This file covers 13 films that contain silicon. Their ionisation energy and electron affinity are results of calculations with HSE06@PBE in GPAW, not measured values. Prior to these calculations, all structures had been relaxed using PBEsol.

| crystal | crystal structure | film | ionisation energy (eV) | electron affinity (eV) |
|---|---|---|---|---|
| Si2GeN4(010) | P2_1/m | 4.5 Å | 6.77 | 4.9 |
| Si3GeC2(100) | C2 | 14.9 Å | 5.48 | 4.7 |
| Si15As2N18(0001) | – | 7 Å, As at the surface | 5.86 | 3.9 |
| Si2Ge2H(010) | – | 13 Å, H-capped, H at the surface | 4.67 | 3.6 |
| SiGeN2O(001) | P2_1 | 4.8 Å | 7.42 | 3.5 |
| SiGe3(10-10) | P6_3mc | 6.9 Å, H-capped | 4.91 | 3.2 |
| Si2Ge3Sn(100) | I-4m2 | 8.1 Å, H-capped | 4.70 | 3.2 |
| Si3Ge(100) | Pmn2_1 | 7.8 Å, H-capped | 5.01 | 3.2 |
| SiGe(110) | zinc blende | 9.8 Å, H-capped | 4.83 | 3.2 |
| MgSiO3(100) | C2/m | 5.2 Å | 7.74 | 3.0 |
| HfSiO4(100) | P4/nbm | 10.1 Å | 8.81 | 2.9 |
| MgSiN2(110) | I-42d | 11.4 Å | 6.24 | 2.2 |
| Li2CdSiO4(100) | C2/m | 19.2 Å | 3.95 | 0.8 |

HfSiO4(100) shows the highest ionisation energy in the set, 8.81 eV, while Li2CdSiO4(100) shows the lowest, 3.95 eV. The values of the electron affinity and of the ionisation energy appear unrelated across these crystals. Separating the 4 crystals that contain oxygen from the others gives mean values of the ionisation energy of 6.98 eV and 5.39 eV, respectively.